**Maximum atomic spin moments in a set of crystals that contain chlorine**

We calculated the maximum atomic spin moments of 15 crystals that contain chlorine with LDA, using GPAW. The results are summarized in the table. The crystal structures had been relaxed with PBE+D3(BJ) before these calculations. Mean atomic masses are derived from the formulas and are not outputs of the calculations.

| crystal | structure | mean atomic mass (u) | max. spin moment of an atom (μB) |
|---|---|---|---|
| Fe4AsPCl2 | P4mm | 50.02 | 2.18 |
| CuCl2 | CdI2 type | 44.82 | 0.43 |
| ScVCl6 | P-31m | 38.57 | 1.68 |
| HfVCl8 | P2 | 51.30 | 0.98 |
| VSbP2Cl2 | P-6m2 | 50.93 | 0.00 |
| NiCl2 | R-3m | 43.20 | 1.41 |
| CuCl2 | C2/m | 44.82 | 0.04 |
| VAsCl | Amm2 | 53.77 | 0.89 |
| VCl3 | R-3 | 39.32 | 1.78 |
| VAsCl | P3m1 | 53.77 | 0.66 |
| TiNiCl6 | R3 | 39.91 | 1.37 |
| MnPbI2Cl2 | P2/m | 97.81 | 4.27 |
| Fe2AsCl | P4mm | 55.52 | 2.21 |
| TiRhCl6 | C2 | 45.43 | 0.39 |
| CuCl2 | R-3m | 44.82 | 0.00 |

The mean atomic mass does not follow the maximum atomic spin moment in any clear way across this set. The mean maximum atomic spin moment is 0.16 μB among the 3 crystals that contain copper and 1.48 μB among those that do not.